This table covers 9 point defects in crystals that contain oxygen. Its columns give the outward shift of the neighbours, maximum shift of a host atom and defect formation energy, computed with SevenNet-0 using SevenNet.

| crystal | crystal structure | defect | mean outward shift of neighbours (Å) | max. shift of a host atom (Å) | defect formation energy (eV) |
|---|---|---|---|---|---|
| CeO2 | fluorite | O vacancy, cell of 23 atoms | 0.08 | 0.204 | −2.189 |
| NaTaGeO5 | C2/c | O vacancy (next to 1 Ge and 1 Ta), cell of 31 atoms | −0.05 | 0.349 | 3.657 |
| SiGeO4 | C222_1 | O vacancy (site 1 of 2), cell of 23 atoms | −0.29 | 0.502 | 4.252 |
| MgZnSiO4 | Imma | Zn vacancy, cell of 27 atoms | 0.08 | 0.108 | 4.271 |
| TiZnO3 | R-3 | Zn vacancy, cell of 39 atoms | 0.11 | 0.139 | 4.637 |
| Ba3ZrSnO7 | I4mm | O vacancy (next to 1 Sn and 1 Zr), cell of 23 atoms | 0.00 | 0.192 | 4.638 |
| Mg2SiGeO6 | R3 | Mg vacancy (site 1 of 2), cell of 39 atoms | 0.09 | 0.193 | 7.267 |
| MgTi2O5 | Cmcm | Mg vacancy, cell of 47 atoms | 0.11 | 0.154 | 7.476 |
| Y2SeO2 | P-3m1 | Y vacancy, cell of 29 atoms | 0.32 | 0.343 | 9.328 |

- Now compare the defect formation energy with the outward shift of the neighbours. Crystals whose defect formation energy is higher mostly have a larger outward shift of the neighbours too. This is a tendency, not a strict rule.
- The O vacancy in SiGeO4 and the O vacancy in CeO2 break the pattern. The defect formation energy of the O vacancy in SiGeO4 is higher: 4.252 eV against −2.189 eV. But its outward shift of the neighbours is smaller: −0.29 Å against 0.08 Å.
- The defect formation energy of the O vacancy in SiGeO4 is 4.252 eV. That of the Zn vacancy in MgZnSiO4 is 4.271 eV, nearly the same. But their outward shift of the neighbours values, −0.29 Å and 0.08 Å, are clearly apart.
- The Y vacancy in Y2SeO2 has the highest defect formation energy here, 9.328 eV. The O vacancy in CeO2 has the lowest, −2.189 eV.

We treat the defects as neutral. Each energy assumes the atoms come from or go to the pure elements.